This table lists the work function and surface energy of 7 films that contain aluminium. The values were calculated with PBEsol in GPAW 26.7.0.

<table>
<tr><th>crystal</th><th>crystal structure</th><th>film</th><th>work function (eV)</th><th>surface energy (J/m²)</th></tr>
<tr><td>Al2CoIr(110)</td><td>Heusler</td><td>4.1 Å</td><td>4.91</td><td>2.41</td></tr>
<tr><td>Al6NiPt2Ru3(010)</td><td>Cmmm</td><td>19.2 Å</td><td>4.92</td><td>1.96</td></tr>
<tr><td>AlNi(110)</td><td>CsCl type</td><td>10.1 Å</td><td>4.86</td><td>1.82</td></tr>
<tr><td>Al3Rh(11-20)</td><td>P-6m2</td><td>4.4 Å</td><td>4.30</td><td>1.58</td></tr>
<tr><td>AlCoAgPt(110)</td><td>F-43m</td><td>8.6 Å</td><td>4.79</td><td>1.50</td></tr>
<tr><td>ScVAlAs(100)</td><td>Pmn2_1</td><td>7.5 Å</td><td>3.81</td><td>1.44</td></tr>
<tr><td>Al2Cu(001)</td><td>P2/m</td><td>6.6 Å</td><td>4.32</td><td>1.10</td></tr>
</table>

Crystals with a higher surface energy tend to have a larger work function as well. This is a general trend and not a strict rule. The trend does not hold for Al2CoIr(110) and Al6NiPt2Ru3(010). Al2CoIr(110) has a surface energy of 2.41 J/m², while Al6NiPt2Ru3(010) has 1.96 J/m². However, Al2CoIr(110) has a work function of 4.91 eV, which is smaller than the 4.92 eV of Al6NiPt2Ru3(010). Al6NiPt2Ru3(010) has a work function of 4.92 eV. This is the largest work function in the table. ScVAlAs(100) has the smallest work function, at 3.81 eV.